**Calculated surface energy and mean nearest-neighbour distance for films with (100) faces**

Here are 11 films with (100) faces. The surface energy and mean nearest-neighbour distance in each row come from MACE-MPA-0 calculations run in MACE 0.3.16.

```
crystal         crystal structure    film  surface energy (J/m²)  mean nearest-neighbour distance (Å)
Sc3Al2N5(100)                C2/m  13.3 Å                    2.7                                2.029
Nb3B2(100)                 P4/mbm  12.3 Å                    2.7                                2.176
PdPtW(100)                   Imm2   6.9 Å                    2.6                                2.670
Zr2InNi2(100)              P4/mbm   7.1 Å                    1.7                                2.623
Ti2SiGe3(100)                  C2   6.5 Å                    1.4                                2.590
MoAs2(100)                   C2/m   7.9 Å                    1.4                                2.582
ScVAlAs(100)               Pmn2_1   3.7 Å                    1.0                                2.570
LaNiIrAs2(100)             P4/nmm   4.4 Å                    0.8                                2.456
LaY3P4(100)                I4/mmm   8.7 Å                    0.7                                2.813
CuAuSn8(100)                 C222  10.0 Å                    0.4                                2.738
GaIn4Sb5(100)                Imm2   4.6 Å                    0.3                                2.758
```

The mean nearest-neighbour distance ranges from 2.029 Å for Sc3Al2N5(100) up to 2.813 Å for LaY3P4(100). Crystals with a larger mean nearest-neighbour distance mostly have a lower surface energy. PdPtW(100) and LaNiIrAs2(100) go against this. PdPtW(100) has the larger mean nearest-neighbour distance, 2.670 Å to 2.456 Å, while its surface energy of 2.6 J/m² is higher than the 0.8 J/m² of LaNiIrAs2(100). Zr2InNi2(100) against ScVAlAs(100) is another exception. Zr2InNi2(100) has the larger mean nearest-neighbour distance, 2.623 Å against 2.570 Å, yet its surface energy is higher: 1.7 J/m² against 1.0 J/m².